Crystals that contain nickel: density, density of states near the Fermi level and mean nearest-neighbour distance

For this exercise I calculated the density, density of states near the Fermi level and mean nearest-neighbour distance of 15 crystals that contain nickel with LDA, running VASP 6.6.1, and collected the results in the table below. Only the mean atomic mass is not a calculated result here. The formula determines it.

```
crystal            mean atomic mass (u)  density (g/cm³)  DOS within 0.2 eV of the Fermi level (states/eV per atom)  mean nearest-neighbour distance (Å)
Zr2NiPtSi4 (Pm)                    68.6             7.29                                                       0.35                               2.4153
CrNi4 (I4/m)                       57.4             9.42                                                       1.21                               2.4092
ScNi2Sb (Heusler)                  71.0             8.26                                                       0.47                               2.6474
NiRu5 (P-6m2)                      94.0            12.27                                                       0.92                               2.5636
Al3NiRhRu (P4mm)                   57.3             7.62                                                       0.28                               2.5126
InNi (P6/mmm)                      86.8             8.86                                                       0.47                               2.5794
Al5Ni2 (I4/mmm)                    36.0             4.46                                                       0.32                               2.5484
Ti2NiCu (P2_1/m)                   54.5             6.95                                                       0.66                               2.4753
CdNiPt2 (C2/m)                    140.3            16.12                                                       0.97                               2.6557
Al2NiRu (P4/mmm)                   53.4             7.24                                                       0.24                               2.5138
ZrNiSi2Ge2 (F222)                  58.6             6.43                                                       0.56                               2.6445
Fe4Ni (Fmmm)                       56.4             9.04                                                       1.14                               2.3755
AlNi2Bi (Pmn2_1)                   88.3             9.80                                                       0.53                               2.4648
NiAuSn4 (P4/mmm)                  121.8             9.30                                                       0.39                               2.7239
Mg3Ni3P4 (P-43m)                   37.3             3.98                                                       0.38                               2.3150
```

The density ranges from 3.98 g/cm³ for Mg3Ni3P4 up to 16.12 g/cm³ for CdNiPt2. I see a tendency for mean atomic mass and density to go up together, with some exceptions. Among the exceptions I count Zr2NiPtSi4 and Fe4Ni. Here the crystal with the higher mean atomic mass, Zr2NiPtSi4 (68.6 u against 56.4 u), has the lower density (7.29 g/cm³ against 9.04 g/cm³). Zr2NiPtSi4 is less dense than Fe4Ni even though its atoms are heavier. The reason is that they take up more room: 15.614 Å³ per atom against 10.358 Å³. Since density is the mean atomic mass divided by the volume per atom, this explains it fully.